Density and volume per atom of elemental crystals

This table gives calculated density and volume per atom for 12 elemental crystals. All values come from PBE calculations that we run in the unnamed code.

| crystal | density (g/cm³) | volume per atom (Å³) |
|---|---|---|
| La (P-3m1) | 6.1 | 37.65 |
| B (Ccce) | 2.6 | 6.79 |
| K (fcc) | 0.9 | 74.13 |
| Zr (P4/mmm) | 5.8 | 26.04 |
| Hf (P-3m1) | 13.1 | 22.56 |
| Se (bcc) | 6.4 | 20.34 |
| Bi (Cmce) | 9.5 | 36.38 |
| B (Cccm) | 2.3 | 7.92 |
| Si (Ibca) | 2.5 | 18.45 |
| Co (I4_1/amd) | 8.1 | 12.11 |
| Ba (P6/mmm) | 3.7 | 62.19 |
| Se (R-3c) | 5.0 | 26.19 |

The density ranges from 0.9 g/cm³ for K up to 13.1 g/cm³ for Hf. For this set of crystals, knowing the density tells us little about the volume per atom. The density follows from two numbers: the mean atomic mass and the volume per atom. Mass in u over volume in Å³, times 1.6605, yields g/cm³.

Because PBE usually overestimates volumes slightly, the densities here are likely slightly too low.